The values of mean nearest-neighbour distance and density in this table are calculated, not measured. They come from PBEsol runs in VASP 6.6.1 for 18 crystals that contain palladium. The mean atomic mass needs no calculation. The formula fixes it.

```
crystal       structure  mean nearest-neighbour distance (Å)  mean atomic mass (u)  density (g/cm³)
LuPd          CsCl type                                2.938                   141           11.971
YbPdPt4            Cmmm                                2.702                   177           16.790
TiAgPdSi          F-43m                                2.681                    73            8.118
InCuAgPd           P3m1                                2.682                    98           10.060
NiPd7B4              Cm                                2.054                    71            9.701
InPd2              Pnma                                2.719                   109           11.210
La2CdPd4Pb        P-3m1                                2.850                   128            9.868
Fe8Co4NiPd3        Pmm2                                2.475                    66            9.392
Ni7Pd2Sn3          P3m1                                2.510                    82           10.187
Ni3PdSi2Sn2          Pm                                2.361                    72            7.950
HgPdPtTe3          C2/m                                2.661                   147           10.185
PdPt3Ge4             Pm                                2.486                   123           12.664
NiPd3Si4             R3                                2.459                    61            7.630
In4Cu7Pd          P-3m1                                2.613                    84            9.472
HfPd3        Cu3Au type                                2.793                   124           13.409
Hf2ZnPd          P4/mmm                                2.829                   132           12.600
In4CuPd          P4/mmm                                2.724                   105            8.315
InCuPd2         Heusler                                2.691                    98           10.822
```

In this table, the density tends to be higher where the mean atomic mass is higher. Compare HgPdPtTe3 with PdPt3Ge4. The mean atomic mass of HgPdPtTe3 is higher, at 147 u versus 123 u. Its density, at 10.185 g/cm³ versus 12.664 g/cm³, is lower all the same. The volume per atom of HgPdPtTe3 is 24.045 Å³. For PdPt3Ge4 it is 16.098 Å³. This is why HgPdPtTe3 is the less dense of the two despite its heavier atoms. Density is mean atomic mass divided by volume per atom. Of all entries, YbPdPt4 shows the highest density (16.790 g/cm³). The lowest density belongs to NiPd3Si4 (7.630 g/cm³).